Crystals of space group Pmc2_1: Young's modulus, density, formation energy and bulk modulus

The Young's modulus, density, formation energy and bulk modulus given here for 7 crystals of space group Pmc2_1 were calculated, with MACE-MPA-0+D3(BJ) as the method and MACE 0.3.16 as the code.

| crystal | Young's modulus (GPa) | density (g/cm³) | formation energy (eV/atom) | bulk modulus (GPa) |
|---|---|---|---|---|
| ZrTiO4 | 58.27 | 3.05 | -3.233 | 43.3 |
| CsRbAs2O4 | 21.52 | 4.23 | -1.685 | 19.4 |
| HfTiO4 | 70.79 | 4.25 | -3.345 | 88.5 |
| Ga2SbP | 94.06 | 5.01 | -0.238 | 71.3 |
| Ga2SbAs | 78.76 | 5.43 | -0.199 | 60.9 |
| Sb2SeSI2 | 26.75 | 5.44 | -0.532 | 21.7 |
| MgZnSnO4 | 119.59 | 5.49 | -2.078 | 94.0 |

As a rule, the bulk modulus tends to be higher where the Young's modulus is higher. Against the tendency, the bulk modulus of Ga2SbP is lower than that of HfTiO4 (71.3 GPa against 88.5 GPa), even though Ga2SbP has the higher Young's modulus (94.06 GPa against 70.79 GPa). MgZnSnO4 has the highest Young's modulus in the table, 119.59 GPa, and CsRbAs2O4 the lowest, 21.52 GPa.